**Calculated density and volume per atom of crystals with the fcc structure**

The following table gives calculated values of density and volume per atom for 6 crystals with the fcc structure. All values were obtained with RPBE in the unnamed code.

| crystal | density (g/cm³) | volume per atom (Å³) |
|---|---|---|
| Cu | 8.5 | 12.4 |
| Au | 17.7 | 18.5 |
| Lu | 9.5 | 30.6 |
| Y | 4.3 | 33.9 |
| Yb | 7.4 | 38.8 |
| Na | 1.0 | 39.5 |

The volume per atom is largest for Na, at 39.5 Å³, and smallest for Cu, at 12.4 Å³. Crystals with a higher density tend, on the whole, to have a smaller volume per atom.

One departure concerns Au and Cu. With a density of 17.7 g/cm³, Au exceeds Cu (8.5 g/cm³), while its volume per atom, at 18.5 Å³, is larger than that of Cu, at 12.4 Å³. Density is the mean atomic mass divided by the volume per atom. For Au, the mean atomic mass is 197.0 u, against 63.5 u for Cu, and this heavier average more than offsets its larger volume per atom. That is why Au is the denser crystal.